## A table of band gap and formation energy for crystals of space group C2/m that contain sulfur

Calculations with PBEsol in Quantum ESPRESSO supply the band gap and formation energy of 9 crystals of space group C2/m that contain sulfur, which the following table sets side by side. One column, the mean atomic mass, stands apart: the formula determines it, not the calculations.

| crystal | mean atomic mass (u) | band gap (eV) | formation energy (eV/atom) |
|---|---|---|---|
| Ba3V4Pb3S16 | 67.3 | 0.89 | -1.000 |
| LiMnS2 | 31.5 | 0.00 | -0.924 |
| Sb2AsS2 | 76.5 | 0.00 | -0.193 |
| Ba3Nb4Pb3S16 | 73.8 | 1.48 | -1.049 |
| Ba3Ta4Pb3S16 | 87.3 | 1.77 | -1.072 |
| Na2In3AgS6 | 57.6 | 0.80 | -0.747 |
| Mg3Zn2S5 | 36.4 | 1.13 | -1.108 |
| Li2FeS3 | 27.7 | 0.00 | -0.837 |
| Co2NiSn2S2 | 68.3 | 0.00 | -0.426 |

Swapping one element for its heavier neighbour in the same group raises the band gap each time: Ba3V4Pb3S16 0.89 eV, Ba3Nb4Pb3S16 1.48 eV, Ba3Ta4Pb3S16 1.77 eV. Where the formation energy is higher, the band gap tends to be smaller. With a formation energy of -0.747 eV/atom, Na2In3AgS6 outranks LiMnS2 at -0.924 eV/atom. Its band gap, however, comes out larger: 0.80 eV for Na2In3AgS6 against 0.00 eV for LiMnS2. Among the crystals, 3 contain barium. Their mean band gap is 1.38 eV, against 0.32 eV for all the others.

These calculations do not show whether all of these crystals can actually be made, and some of them exist only on paper.